Here are 6 crystals that contain gallium with their formation energies. These values come from PBE calculations run in CP2K 2026.2. Only the mean atomic mass is not a result of the calculations, since it is just the formula weight divided by the number of atoms.

```
crystal	structure	mean atomic mass (u)	formation energy (eV/atom)
AlGaSe3	C2/m	66.72	-0.582
ScGaIn2N4	P1	50.04	-0.426
GaIn2BiSe6	R3	98.22	-0.399
GaIn5P6	P31m	69.14	-0.294
Ga3In3Sb5N	Cm	98.04	-0.035
Ga3BiN4	Pm	59.27	0.048
```

Sorting by formation energy doesn't put the mean atomic mass values in any recognisable order for this table. Splitting the table helps here: 3 crystals contain nitrogen, with a mean formation energy of −0.138 eV/atom, while the others average −0.425 eV/atom. If you sort by formation energy, Ga3BiN4 comes out on top with 0.048 eV/atom and AlGaSe3 at the bottom with −0.582 eV/atom.